# Calculated band gap, ionisation energy and mean nearest-neighbour distance for films that contain lithium

All 9 films that contain lithium in the table were run through GPAW with LDA to obtain their band gap, ionisation energy and mean nearest-neighbour distance.

| crystal | crystal structure | film | band gap (eV) | ionisation energy (eV) | mean nearest-neighbour distance (Å) |
|---|---|---|---|---|---|
| Li2Bi2Se3S(100) | Imm2 | 14.0 Å | 0.7 | 5.048 | 2.6847 |
| LiBr(001) | rock salt | 16.2 Å | 4.9 | 6.687 | 2.6143 |
| LiCl(110) | rock salt | 5.4 Å | 4.5 | 6.466 | 2.4300 |
| CsLiGeCl6(111) | – | 11 Å, Li at the surface | 1.7 | 7.824 | 2.4260 |
| LiBeAs(001) | P4/nmm | 18.2 Å | 1.0 | 3.368 | 2.4084 |
| LiZrSiP(100) | P4/nmm | 3.5 Å | 0.4 | 3.974 | 2.3861 |
| Li2LuCl5(100) | I4/m | 12.1 Å | 3.2 | 7.449 | 2.3398 |
| LiAgS(100) | Cmcm | 4.5 Å | 2.3 | 5.721 | 2.3284 |
| LiBSe2(11-20) | P3m1 | 5.3 Å | 1.0 | 5.226 | 2.0640 |

LiBr(001) has the largest band gap of the set, 4.9 eV, while the smallest band gap is that of LiZrSiP(100), 0.4 eV. Crystals with a larger band gap tend to have a higher ionisation energy as well, though not in every case. An exception is LiCl(110) against CsLiGeCl6(111). Its band gap is larger (4.5 eV against 1.7 eV), yet its ionisation energy is lower (6.466 eV against 7.824 eV).